Density, volume per atom and density of states near the Fermi level in a set of crystals that contain antimony

For 17 crystals that contain antimony, I calculated density, volume per atom and density of states near the Fermi level with PBE+D3(BJ) in VASP, and the table collects them.

```
crystal            density (g/cm³)  volume per atom (Å³)  DOS within 0.2 eV of the Fermi level (states/eV per atom)
GaInSbAs (R3m)               5.478                28.888                                                      0.111
InSbTe2Se (C2/m)             6.535                29.005                                                      0.271
NbSbH8 (Cmmm)                4.033                 9.170                                                      0.289
GaSbTeSe2 (Pm)               6.246                25.365                                                      0.316
ScIn2SbP2 (P-6m2)            4.391                28.884                                                      0.361
InGeSbSe4 (R3m)              6.141                24.148                                                      0.363
CdSnSbI (Pmmn)               6.635                30.022                                                      0.364
VSbAs2F2 (P-6m2)             6.022                16.569                                                      0.368
AlBSb2 (P-3m1)               5.337                21.881                                                      0.390
GeBiSbSe4 (R3m)              7.045                24.218                                                      0.391
In2SbBr (P-6m2)              4.386                40.819                                                      0.437
LiPtSb3 (I4mm)               9.220                20.435                                                      0.488
FeSbS4 (P-6m2)               4.485                18.872                                                      0.524
SbAsP2Cl2 (P-6m2)            3.734                24.426                                                      0.554
VSbP2I2 (P-6m2)              5.437                24.865                                                      0.569
VSbSe4 (P2/m)                6.014                22.485                                                      0.589
SbTe (rock salt)             6.828                30.321                                                      0.657
```

For these crystals, knowing the density tells you little about the volume per atom. Density is the mean atomic mass divided by the volume per atom. With mass in u and volume in Å³, multiplying by 1.6605 gives g/cm³.